### Computed shear modulus and density of selected crystals of space group Pm-3m

For 15 crystals of space group Pm-3m, the shear modulus and density were computed with PBEsol, using VASP 6.6.1. The results are given in the table.

```
crystal    shear modulus (GPa)  density (g/cm³)
Y3TlC                     67.6            6.988
Mg4TeS3                   45.6            3.386
Ba3GeO4                   40.6            5.862
As                        40.1            6.366
Mg8Ge3Pb                  37.3            3.785
Sr4TeSe3                  26.8            4.704
Li12BiSb3                 26.3            3.924
Sn3PbF8                   22.7            6.025
KNa3Cl4                   13.2            2.115
CsK3H4                     9.5            2.123
K8Se3S                     9.0            2.245
K4Br3Cl                    8.6            2.625
Cs3KCl4                    7.1            3.079
K4I3Cl                     6.7            2.928
RbK3I4                     5.8            3.301
```

The density and the shear modulus tend to go together in this table: a higher density usually comes with a higher shear modulus. RbK3I4 and KNa3Cl4 go against this trend. RbK3I4 has the higher density of the two (3.301 g/cm³ against 2.115 g/cm³), yet its shear modulus (5.8 GPa) is lower than that of KNa3Cl4 (13.2 GPa).

Sn3PbF8 is a further exception. Its density is higher than that of Mg4TeS3 (6.025 g/cm³ against 3.386 g/cm³), yet its shear modulus is lower than that of Mg4TeS3 (22.7 GPa against 45.6 GPa). Y3TlC has the highest density in the table (6.988 g/cm³), and KNa3Cl4 the lowest (2.115 g/cm³). Of the crystals in the table, 7 contain potassium. Their mean density is 2.631 g/cm³, while the others average 5.130 g/cm³.